## Table of defect formation energy and outward shift of the neighbours for point defects in crystals that contain aluminium

For 14 point defects in crystals that contain aluminium, the defect formation energy and outward shift of the neighbours were calculated with PET-OMAD-S, using UPET 0.3.1, and are collected in the table.

| crystal | crystal structure | defect | defect formation energy (eV) | mean outward shift of neighbours (Å) |
|---|---|---|---|---|
| AlInSe3 | R3c | In vacancy, cell of 29 atoms | 3.45 | −0.2 |
| Ti3AlN4 | P-43m | Al vacancy, cell of 31 atoms | 2.60 | 0.3 |
| Al2AsP | P-4m2 | Al-on-P antisite, cell of 32 atoms | 4.01 | 0.2 |
| Zr4Al3 | P6/mmm | Zr-on-Al antisite, cell of 28 atoms | 2.60 | 0.0 |
| Ti3Al3Si2C4 | P3m1 | Si vacancy (site 2 of 2), cell of 47 atoms | 1.16 | 0.0 |
| Al2InSb3 | Cm | In vacancy (site 2 of 2), cell of 23 atoms | 2.32 | −0.3 |
| TiNbAlC | P-3m1 | C vacancy (next to 6 Ti), cell of 31 atoms | 3.08 | 0.1 |
| AlGaAu | I-4m2 | Al-on-Ga antisite, +4.5% biaxial strain in the (001) plane, cell of 24 atoms | −0.26 | 0.0 |
| AlB4Sb4N | R3m | Al-on-B antisite (site 3 of 4), cell of 30 atoms | 1.02 | 0.2 |
| AlAgTe2 | R-3m | Te vacancy, cell of 51 atoms | 1.53 | 0.2 |
| SrAl2Ga2 | Imm2 | Sr-on-Al antisite (5-fold site), cell of 25 atoms | 2.03 | 0.4 |
| NbAl2Ru3 | Cmmm | Nb-on-Ru antisite (14-fold site), cell of 24 atoms | 1.74 | 0.0 |
| ScHf3Al12 | P4mm | Sc-on-Hf antisite (site 2 of 3), cell of 32 atoms | −0.17 | 0.0 |
| Al2GaSb2As | Imm2 | Ga-on-As antisite, cell of 30 atoms | 2.04 | 0.0 |

Within this set, the outward shift of the neighbours and the defect formation energy vary without a clear connection. At the top of the range in defect formation energy stands the Al-on-P antisite in Al2AsP with 4.01 eV. At the bottom stands the Al-on-Ga antisite in AlGaAu with −0.26 eV.

The defects are neutral, and their energies are given for atoms exchanged with the pure elements.